### Calculated density and volume per atom for crystals of three elements

This table collects calculated density and volume per atom for 14 crystals of three elements. The method throughout is PBE, and the program is VASP. The mean atomic mass needs no calculation of this kind, since it is fixed by the formula of each crystal.

| crystal | structure | density (g/cm³) | volume per atom (Å³) | mean atomic mass (u) |
|---|---|---|---|---|
| V2CO | P4/mmm | 5.9 | 9.166 | 32 |
| Sc2AlN3 | C2/m | 4.2 | 10.597 | 26 |
| FeNiSi2 | P2_1 | 6.4 | 11.114 | 43 |
| CoNi2Pt | R3m | 12.4 | 12.412 | 93 |
| Co2NiSi6 | Cmmm | 4.9 | 12.925 | 38 |
| LiZnP | half-Heusler | 3.6 | 15.837 | 34 |
| CeAsO | P4/nmm | 7.3 | 17.524 | 77 |
| Pd8SbI | P-4 | 10.3 | 17.694 | 110 |
| CaSnF4 | P2_1 | 3.6 | 17.951 | 39 |
| InAg2Sn | P-6m2 | 8.4 | 22.162 | 112 |
| LiAgSn2 | P-3m1 | 6.3 | 23.368 | 88 |
| Zn2CdSb2 | P-3m1 | 6.5 | 24.902 | 97 |
| Au2SnBi | P-6m2 | 11.8 | 25.285 | 180 |
| ZnSnAs2 | P3m1 | 5.3 | 26.364 | 83 |

Among these crystals the volume per atom is largest for ZnSnAs2 and smallest for V2CO, with values of 26.364 Å³ and 9.166 Å³. Broadly, the volume per atom follows the mean atomic mass: a higher mean atomic mass mostly goes with a larger volume per atom. CoNi2Pt and CaSnF4 show an exception. The mean atomic mass is higher for CoNi2Pt (93 u, against 39 u for CaSnF4), yet the volume per atom of CoNi2Pt is smaller: 12.412 Å³ against 17.951 Å³. The 5 crystals that contain tin have a mean volume per atom of 23.026 Å³. For the others the mean is 14.686 Å³.

Volumes from PBE are usually a little larger than measured ones, which makes the densities slightly too low.